Calculated mean nearest-neighbour distance and formation energy (method r2SCAN, code GPAW) are tabulated for 8 crystals that contain mercury. The mean atomic mass is not a result of the calculations. It follows from the formula.

<table>
<tr><th>crystal</th><th>mean nearest-neighbour distance (Å)</th><th>mean atomic mass (u)</th><th>formation energy (eV/atom)</th></tr>
<tr><td>Mg3HgTe2Se2 (Pmmm)</td><td>2.8454</td><td>85.83</td><td>-0.8650</td></tr>
<tr><td>Li2HgI4 (I-4)</td><td>2.7909</td><td>103.15</td><td>-1.0970</td></tr>
<tr><td>Au2HgSiTe4 (I-42m)</td><td>2.6423</td><td>141.63</td><td>-0.0888</td></tr>
<tr><td>Cu2HgSnSe4 (I-4)</td><td>2.4710</td><td>95.28</td><td>-0.3378</td></tr>
<tr><td>GaCuHg2S4 (Ama2)</td><td>2.3658</td><td>82.84</td><td>-0.4739</td></tr>
<tr><td>Al2HgS4 (I-4)</td><td>2.3061</td><td>54.68</td><td>-1.0216</td></tr>
<tr><td>Mg5HgO6 (P4/mmm)</td><td>2.0837</td><td>34.84</td><td>-2.3926</td></tr>
<tr><td>Zn2CdHg3O6 (P3m1)</td><td>2.0716</td><td>78.41</td><td>-0.8055</td></tr>
</table>

Across the table, mean nearest-neighbour distance and mean atomic mass largely rise together. Mg3HgTe2Se2 and Au2HgSiTe4 do not follow this: Mg3HgTe2Se2 has the larger mean nearest-neighbour distance (2.8454 Å against 2.6423 Å), but its mean atomic mass is lower (85.83 u against 141.63 u).

These calculations do not show whether all of these crystals can be made. Some exist only on paper.